### Crystals that contain tellurium and their calculated mean nearest-neighbour distance and Debye temperature

The table below lists the mean nearest-neighbour distance and Debye temperature of 6 crystals that contain tellurium, as calculated with rev-vdW-DF2 in CP2K.

| crystal | mean nearest-neighbour distance (Å) | elastic Debye temperature (K) |
|---|---|---|
| CaTe (rock salt) | 3.18 | 252.12 |
| Sn2TeS (P4/mmm) | 3.11 | 234.80 |
| Ge2TeS (P4/mmm) | 2.90 | 314.95 |
| CdTe (zinc blende) | 2.86 | 149.59 |
| SrAl2Te4 (I422) | 2.77 | 198.75 |
| Hg2TeSe (R3m) | 2.75 | 123.77 |

Looking at the mean nearest-neighbour distance column, CaTe stands at the top with 3.18 Å, whereas Hg2TeSe, at 2.75 Å, has the smallest mean nearest-neighbour distance of the table. As a broad tendency, the crystals with a higher Debye temperature are also the ones with a larger mean nearest-neighbour distance, though not in every case. One exception is Ge2TeS compared with CaTe. Although the Debye temperature of Ge2TeS is higher, at 314.95 K against 252.12 K, its mean nearest-neighbour distance of 2.90 Å is smaller than the 3.18 Å of CaTe.